# Crystals that contain nitrogen and their volume per atom and density of states near the Fermi level

Listed here are 8 crystals that contain nitrogen with their volume per atom and density of states near the Fermi level. The values come from calculations with PBE, run in CP2K. Mean atomic masses in the table come directly from the formulas, not from the calculations.

```
crystal,structure,volume per atom (Å³),mean atomic mass (u),DOS within 0.2 eV of the Fermi level (states/eV per atom)
Sc2ZrHf5N2,Amm2,18.65,110,0.6
Ta4Nb2N3,C2/m,13.40,106,0.4
W2N,rutile,12.55,127,0.6
Hf5CN4,R-3m,11.76,96,0.3
ZrNbSi2N4,Cmmm,11.09,37,0.4
ZrNbCrN3,Imm2,10.84,46,0.5
Nb2WCN2,P3m1,10.80,68,0.2
TaVN2,P4/mmm,9.79,65,0.6
```

In this set the volume per atom is largest for Sc2ZrHf5N2 (18.65 Å³) and smallest for TaVN2 (9.79 Å³). A higher mean atomic mass goes, on the whole, with a larger volume per atom. Against the trend, Nb2WCN2 combines a higher mean atomic mass than ZrNbSi2N4 (68 u versus 37 u) with a smaller volume per atom (10.80 Å³ versus 11.09 Å³).

Usually, volumes calculated with PBE are a little too large, so the densities are a little too low.